### Calculated electron affinity, band gap and ionisation energy of films with (11-20) faces

The table lists the electron affinity, band gap and ionisation energy of 10 films with (11-20) faces, calculated with PBEsol in VASP 6.6.1. Before these calculations, the structures were relaxed with PBE.

| crystal | crystal structure | film | electron affinity (eV) | band gap (eV) | ionisation energy (eV) |
|---|---|---|---|---|---|
| SnGeSiC(11-20) | R3m | 7.5 Å | 4.37 | 0.161 | 4.5 |
| SiGe2C(11-20) | P3m1 | 7.2 Å | 4.56 | 0.174 | 4.7 |
| BP(11-20) | R-3m | 9.7 Å | 4.99 | 0.322 | 5.3 |
| InN(11-20) | wurtzite | 10.7 Å | 5.07 | 0.327 | 5.4 |
| AlIn4P5(11-20) | R3m | 6.2 Å | 4.67 | 0.691 | 5.4 |
| ZnCd2SeS2(11-20) | P3m1 | 8.3 Å | 4.29 | 1.611 | 5.9 |
| Al2AsP(11-20) | P3m1 | 9.9 Å | 3.97 | 1.617 | 5.6 |
| ZnCdSeS(11-20) | P3m1 | 6.1 Å | 4.00 | 1.970 | 6.0 |
| ZnTe(11-20) | wurtzite | 6.5 Å | 3.52 | 2.006 | 5.5 |
| LuF3(11-20) | P-3m1 | 5.8 Å | 1.80 | 6.482 | 8.3 |

The electron affinity of InN(11-20), 5.07 eV, is the largest in the table, and that of LuF3(11-20), 1.80 eV, is the smallest. A larger electron affinity mostly goes with a smaller band gap. A counterexample is InN(11-20), whose electron affinity of 5.07 eV is larger than the 4.37 eV of SnGeSiC(11-20), while its band gap, 0.327 eV, is larger than the 0.161 eV found for SnGeSiC(11-20).